For 14 crystals that contain oxygen I calculated the minimum direct gaps with PBE, running the calculations in CP2K. The results are in the table that follows. All structures come from an earlier relaxation with PBEsol. The mean atomic mass is not a result of the calculations. It follows from the formula.

| crystal | minimum direct gap (eV) | mean atomic mass (u) |
|---|---|---|
| ZrTi2Pb3O9 (Pmm2) | 2.335 | 63.50 |
| ZrGe3O8 (Pm) | 3.373 | 36.43 |
| CaMgO4 (P2_1/c) | 3.629 | 21.40 |
| TiSi3O8 (R3m) | 4.398 | 21.68 |
| TiSnPb2O6 (I4mm) | 2.546 | 67.70 |
| SnO2 (Pbca) | 1.093 | 50.24 |
| Sr3Ti2O7 (I4/mmm) | 2.211 | 39.22 |
| ScGaO3 (R-3) | 4.421 | 32.54 |
| CaSc2TiO6 (Imm2) | 2.924 | 27.39 |
| LiNbO3 (Pnma) | 2.643 | 29.57 |
| ScHO2 (Pa-3) | 4.120 | 19.49 |
| ZrSiPb2O6 (P4mm) | 2.085 | 62.97 |
| Ti2SnPbO6 (P4/mmm) | 1.260 | 51.76 |
| Ga2SiGeO7 (Cm) | 2.821 | 32.01 |

I find the largest minimum direct gap for ScGaO3, 4.421 eV, and the smallest for SnO2, 1.093 eV. A larger minimum direct gap usually goes with a lower mean atomic mass here. The tendency does not hold for TiSnPb2O6 and SnO2. The minimum direct gap of TiSnPb2O6 is 2.546 eV and that of SnO2 is 1.093 eV, but the mean atomic mass of TiSnPb2O6, 67.70 u, is higher than the 50.24 u of SnO2. Of the crystals in the table, 3 contain tin. Their mean minimum direct gap is 1.633 eV, while the others average 3.178 eV.